Calculated band gaps of crystals that contain nitrogen

The table below lists the band gaps of 10 crystals that contain nitrogen, as calculated with AK13 in VASP. All calculations were performed on structures previously relaxed with r2SCAN. The mean atomic mass is determined by the formula alone and does not come from the calculations.

| crystal | structure | mean atomic mass (u) | band gap (eV) |
|---|---|---|---|
| AlGaIn2N4 | R3m | 47.80 | 1.2 |
| Ga3InN4 | Cm | 47.50 | 1.8 |
| CuAsN2 | I-42d | 41.62 | 0.0 |
| Sc2InN3 | P-3m1 | 41.13 | 1.7 |
| CdCN2 | R-3m | 38.11 | 3.0 |
| GaIn3N4 | Cm | 58.78 | 0.7 |
| ScAl2InN4 | P2/m | 33.72 | 2.4 |
| Mg3BN3 | P4/mmm | 17.96 | 1.8 |
| GaInN2 | Cm | 53.14 | 1.2 |
| InN | wurtzite | 64.41 | 0.5 |

As a rule, the crystals with the larger band gap are those with the lower mean atomic mass. GaInN2 and CuAsN2 run against this tendency. Although GaInN2 has the larger band gap (1.2 eV, compared with 0.0 eV for CuAsN2), its mean atomic mass of 53.14 u is higher than the 41.62 u of CuAsN2. In this set, the band gap is largest for CdCN2 and smallest for CuAsN2, with values of 3.0 eV and 0.0 eV.